### Gap between filled and empty levels and maximum atomic orbital moment of point defects in crystals that contain silicon from calculation

For 6 point defects in crystals that contain silicon, the gap between filled and empty levels and maximum atomic orbital moment listed here were calculated with r2SCAN+SOC, using VASP. Before these calculations, the structures were relaxed with another method, r2SCAN.

```json
[
  {"crystal": "SiC", "crystal structure": "P6_3mc", "defect": "Re-doped, cell of 32 atoms", "gap between filled and empty levels (eV)": 0.0, "max. orbital moment of an atom (μB)": 0.01},
  {"crystal": "SiS2", "crystal structure": "I-42d", "defect": "Ni-doped, cell of 24 atoms", "gap between filled and empty levels (eV)": 0.5, "max. orbital moment of an atom (μB)": 0.03},
  {"crystal": "CoSi", "crystal structure": "P2_13", "defect": "25% Be", "gap between filled and empty levels (eV)": 0.0, "max. orbital moment of an atom (μB)": 0.02},
  {"crystal": "MgSiN2", "crystal structure": "Pna2_1", "defect": "V-doped, cell of 32 atoms", "gap between filled and empty levels (eV)": 0.8, "max. orbital moment of an atom (μB)": 0.01},
  {"crystal": "SiO2", "crystal structure": "I-42d", "defect": "25% Li", "gap between filled and empty levels (eV)": 0.0, "max. orbital moment of an atom (μB)": 0.00},
  {"crystal": "Mg2SiO4", "crystal structure": "Cmc2_1", "defect": "B-doped, cell of 42 atoms", "gap between filled and empty levels (eV)": 1.3, "max. orbital moment of an atom (μB)": 0.00}
]
```

In this table the gap between filled and empty levels and the maximum atomic orbital moment show no clear relation.